In SevenNet, with SevenNet-0+D3(BJ), the distance to the site's neighbours, change in volume per atom and substitution energy were calculated for 15 point defects in crystals that contain silicon, and the table reports the results.

| crystal | crystal structure | defect | mean distance to neighbours (Å) | change in volume (%) | substitution energy (eV) |
|---|---|---|---|---|---|
| SiS2 | P2_1/c | B-doped, cell of 36 atoms | 1.94 | −1.88 | 1.210 |
| ZrSiTe | P4/nmm | P-doped, cell of 48 atoms | 2.61 | −1.16 | 0.158 |
| CrSiTe3 | R-3 | Ge-doped, cell of 30 atoms | 2.57 | −0.19 | 0.105 |
| Si5GeN8 | Pm | O-doped, cell of 42 atoms | 1.81 | 0.06 | −1.567 |
| Si3Ge3N8 | Pm | O-doped, cell of 28 atoms | 1.84 | 0.15 | −1.098 |
| In2Si2O7 | C2/m | Te-doped, cell of 55 atoms | 2.22 | 0.42 | 2.762 |
| Si2GeN4 | Cc | Ga-doped, cell of 28 atoms | 1.90 | 0.86 | 0.644 |
| SiGeO4 | Cmmm | F-doped, cell of 24 atoms | 2.01 | 1.96 | 0.812 |
| Mg2Si2AsP3 | C2 | Sb-doped, cell of 32 atoms | 2.65 | 1.98 | 0.975 |
| ScNbSi2O8 | I-4m2 | Ga-doped, cell of 36 atoms | 1.81 | 2.27 | 4.650 |
| SiC | I-4m2 | Bi-doped, +0.5% biaxial strain in the (001) plane, cell of 32 atoms | 2.18 | 3.07 | 4.877 |
| TiSi2O6 | C2 | P-doped, cell of 36 atoms | 2.25 | 4.29 | 5.717 |
| Al2SiO5 | Pnnm | Sn-doped, cell of 32 atoms | 2.04 | 4.78 | 5.848 |
| MgSiO3 | C2/m | Cl-doped, cell of 30 atoms | 2.28 | 5.81 | 4.968 |
| Si3N4 | I-43d | Ce-doped, cell of 28 atoms | 2.17 | 6.16 | 1.020 |

The highest substitution energy in the table belongs to Sn-doped Al2SiO5 (5.848 eV), the lowest to O-doped Si5GeN8 (−1.567 eV). The substitution energy and the change in volume per atom tend to rise together: crystals with a higher substitution energy mostly show a larger change in volume per atom. With a substitution energy of 1.210 eV, B-doped SiS2 exceeds O-doped Si3Ge3N8 (−1.098 eV) in this respect, yet the change in volume per atom of B-doped SiS2, −1.88 %, is smaller than that of O-doped Si3Ge3N8, 0.15 %. Likewise, Bi-doped SiC has a higher substitution energy than Ce-doped Si3N4 (4.877 eV and 1.020 eV, respectively), but the change in volume per atom of Bi-doped SiC is smaller, at 3.07 % against 6.16 %. All defects are taken as neutral, with energies referred to atoms exchanged with the pure elements.